### The volume per atom and density of crystals that contain gold

For 15 crystals that contain gold, the volume per atom and density were calculated with r2SCAN, using the unnamed code. The table collects the results. The mean atomic mass is not a calculated result. It follows directly from the formula.

```
crystal      structure  volume per atom (Å³)  density (g/cm³)  mean atomic mass (u)
Au8Sn           I4/mmm                 18.13           17.247                 188.3
CuAu3       Cu3Au type                 16.11           16.869                 163.6
AlAu2           I4/mmm                 16.39           14.216                 140.3
InAgAu2           P3m1                 18.91           13.539                 154.2
InAu2Bi          P-6m2                 24.07           12.379                 179.4
In3AuPd4         P-6m2                 18.68           10.745                 120.9
Gd2GaAu2P        P-6m2                 21.25           10.538                 134.9
Cu3Au5Sn8         C2/m                 21.26           10.373                 132.8
LaAu              Cmcm                 27.71           10.064                 167.9
Au4SnPbP4         Amm2                 20.91            9.830                 123.8
NiAuSn8           C222                 24.09            8.308                 120.5
TaAu3Te2S2        Cmm2                 28.37            7.984                 136.4
NaAuSe        P6_3/mmc                 22.89            7.230                  99.6
CdAu2SnTe4       I-42m                 33.28            7.082                 141.9
GaInAu2S4          I-4                 22.62            6.484                  88.3
```

In general, the volume per atom is smaller where the density is higher, though not in every case. InAu2Bi and Au4SnPbP4 go against the tendency. With 12.379 g/cm³ against 9.830 g/cm³, the density of InAu2Bi is higher, while its volume per atom, 24.07 Å³, is larger than that of Au4SnPbP4, 20.91 Å³. For InAu2Bi the volume per atom is larger than for Au4SnPbP4, but the mean atomic mass is larger still, 179.4 u against 123.8 u. Density being mean atomic mass over volume per atom, InAu2Bi ends up the denser crystal.